## Minimum direct gap, formation energy and effective electron mass in a set of crystals of space group P4/mmm

Here we look at 8 crystals of space group P4/mmm. Their minimum direct gap, formation energy and effective electron mass were calculated with LDA, using CP2K 2026.2, and are given in the table.

| crystal | minimum direct gap (eV) | formation energy (eV/atom) | electron mass (mₑ) |
|---|---|---|---|
| Tl3I2Br | 1.538 | -0.9110 | 0.26 |
| Na3I2Br | 2.364 | -1.5153 | 0.25 |
| TiPb3O6 | 0.843 | -1.7529 | 0.23 |
| TiGe3O6 | 1.767 | -1.8345 | 0.25 |
| ScAlN2 | 0.493 | -1.8559 | 0.18 |
| LaSc2S4I | 0.428 | -1.9559 | 0.71 |
| Na2CdCl2F2 | 3.634 | -1.9895 | 0.44 |
| ZrTiGe2O6 | 1.447 | -2.2689 | 0.25 |

For these crystals, the effective electron mass does not follow the formation energy in any obvious way.